# Density of states near the Fermi level, mean nearest-neighbour distance and work function for a set of films that contain copper

VASP 6.6.1 was used to compute the density of states near the Fermi level, mean nearest-neighbour distance and work function of 11 films that contain copper with PBEsol. The table collects the results.

\begin{tabular}{lrrrrr}
\hline
crystal & crystal structure & film & DOS within 0.2 eV of the Fermi level (states/eV per atom) & mean nearest-neighbour distance (Å) & work function (eV) \\
\hline
CuO(10-10) & wurtzite & 8.0 Å & 1.1 & 1.8698 & 5.807 \\
CuPtO2(110) & Pmna & 6.6 Å & 0.7 & 1.9173 & 5.122 \\
LaCoCuGe2(100) & I-4m2 & 4.1 Å & 0.6 & 2.3798 & 3.823 \\
MgAl2Cu(001) & Cmcm & 7.1 Å & 0.5 & 2.4987 & 4.034 \\
MgCuS2(100) & C2/m & 10.0 Å & 0.5 & 2.3530 & 5.256 \\
NiCu5(100) & C2/m & 11.3 Å & 0.5 & 2.4560 & 4.603 \\
GaCu6Sn(0001) & – & 8 Å, Ga at the surface & 0.4 & 2.5745 & 4.792 \\
Al2NiCu(110) & P4/mmm & 10.2 Å & 0.3 & 2.4667 & 4.687 \\
CuAu2(110) & – & 9 Å, Cu at the surface & 0.3 & 2.5507 & 4.575 \\
Al5Cu2(110) & – & 10 Å, Cu at the surface & 0.3 & 2.4933 & 4.336 \\
CuAg(111) & – & 9 Å, Cu at the surface & 0.3 & 2.6390 & 4.604 \\
\hline
\end{tabular}

The mean nearest-neighbour distance ranges from 1.8698 Å for CuO(10-10) up to 2.6390 Å for CuAg(111). Sort the crystals by density of states near the Fermi level, and the mean nearest-neighbour distance mostly falls as you go. Not every crystal fits. GaCu6Sn(0001) has a higher density of states near the Fermi level than Al2NiCu(110), 0.4 states/eV per atom against 0.3 states/eV per atom. Yet its mean nearest-neighbour distance is larger, 2.5745 Å against 2.4667 Å.